## Data set on crystals of two elements, with densities of states near the Fermi level

The values below were calculated, not measured. They cover densities of states near the Fermi level for 15 crystals of two elements and were obtained with SCAN in VASP 6.6.1. The structures used here came from an earlier relaxation with r2SCAN. The mean atomic mass needed no calculation beyond the formula.

```
crystal,DOS within 0.2 eV of the Fermi level (states/eV per atom),mean atomic mass (u)
GaRe3 (Cmcm),0.521,157.09
Ta2Co (I4/mcm),0.869,140.28
NbW (Cmmm),0.622,138.37
BaSb2 (P2_1/m),0.116,126.95
AlPt (P2_13),0.151,111.03
Ag3Sn (P6_3/mmc),0.258,110.58
In3Cu (Cu3Au type),0.442,102.00
WB (I4_1/amd),0.277,97.33
RuMo3 (P2_1/m),0.824,97.23
Nb3Mo4 (C2/m),0.504,94.65
Co2Ge (P6_3/mmc),0.864,63.50
AlCu (R-3m),0.316,45.26
RuO2 (rutile),0.485,44.36
NbO2 (rutile),0.449,41.63
NbO2 (I4_1/amd),0.238,41.63
```

At the top of the range in density of states near the Fermi level stood Ta2Co with 0.869 states/eV per atom, and at the bottom BaSb2 with 0.116 states/eV per atom. Across these crystals, the density of states near the Fermi level showed no clear dependence on the mean atomic mass.